Crystals that contain lithium and their calculated volume per atom and density

Below are the volume per atom and density of 7 crystals that contain lithium. They were calculated with PBE. The program was VASP. Mean atomic mass comes directly from the formula. The calculations do not produce it.

| crystal | structure | mean atomic mass (u) | volume per atom (Å³) | density (g/cm³) |
|---|---|---|---|---|
| Li2Hg | P-6m2 | 71 | 20.9 | 5.69 |
| LiGe2As3 | P-3m1 | 63 | 20.0 | 5.22 |
| LiMg2Sn2 | C2/m | 59 | 25.0 | 3.89 |
| Li3Ge4N | P3m1 | 41 | 16.6 | 4.06 |
| Li2Ru | Pn-3m | 38 | 26.5 | 2.40 |
| Li3ZrN2 | P4/mmm | 23 | 15.9 | 2.43 |
| Li3H2 | P3 | 5 | 10.4 | 0.73 |

- Crystals with a higher density mostly have a higher mean atomic mass as well.
- Compare Li3Ge4N with LiMg2Sn2. The density is higher for Li3Ge4N (4.06 g/cm³ against 3.89 g/cm³). The mean atomic mass is lower for Li3Ge4N (41 u against 59 u). This runs against the tendency.
- The atoms of LiMg2Sn2 are heavier than those of Li3Ge4N. Even so, LiMg2Sn2 has the lower density. Its atoms take up more room: 25.0 Å³ per atom compared with 16.6 Å³. Density is mean atomic mass divided by volume per atom. The larger volume therefore accounts for the result.

Volumes from PBE tend to be slightly larger than measured ones. As a result, the densities come out slightly too low.